Band gap, volume per atom and density for a set of crystals that contain oxygen

This file holds band gap, volume per atom and density for 7 crystals that contain oxygen. The values come from rev-vdW-DF2 calculations run in VASP.

```
crystal    structure  band gap (eV)  volume per atom (Å³)  density (g/cm³)
Ge4S3O            Pm          0.919                19.784             4.22
CuSn5O6         P4mm          0.000                17.127             6.08
VPbCO           P3m1          0.000                15.844             7.50
FeC5O5          C2/c          3.454                15.139             1.95
ZrO2            I4/m          3.801                14.489             4.71
NbWO4          I-4m2          0.000                11.299             8.35
Mg2CdCuO4       P4mm          0.000                11.169             5.36
```

In most cases, the density is lower where the band gap is larger. This is a tendency, not a rule. Compare ZrO2 and Ge4S3O. ZrO2 has the larger band gap, 3.801 eV against 0.919 eV. But its density is higher, 4.71 g/cm³ against 4.22 g/cm³. Among these crystals, the density of NbWO4 is highest, at 8.35 g/cm³. The density of FeC5O5 is lowest, at 1.95 g/cm³.